The table lists birefringence and elastic constant C13 for 10 crystals of space group R32, calculated with PBEsol in VASP 6.6.1.

| crystal | birefringence, extraordinary less ordinary index | C13 (GPa) |
|---|---|---|
| MgHfO3 | 0.04 | 101.6 |
| YAlO3 | -0.08 | 122.7 |
| ZrCdO3 | -0.06 | 105.7 |
| ZnSiO3 | -0.05 | 119.2 |
| YGaO3 | -0.08 | 122.5 |
| ScInO3 | -0.08 | 120.9 |
| ScGaO3 | -0.07 | 131.7 |
| MgSiO3 | 0.01 | 107.7 |
| MgGeO3 | 0.04 | 101.3 |
| YInO3 | -0.07 | 111.0 |

On the whole, elastic constant C13 and birefringence move in opposite directions here: where the elastic constant C13 is higher, the birefringence is mostly lower. A departure from this pattern is seen for ScGaO3 and ScInO3. Their elastic constants C13 are 131.7 GPa and 120.9 GPa, so ScGaO3 has the higher elastic constant C13, but the birefringences are -0.07 and -0.08, so the birefringence of ScGaO3 is higher. The mean birefringence is 0.03 for the 3 crystals that contain magnesium and -0.07 for all other entries.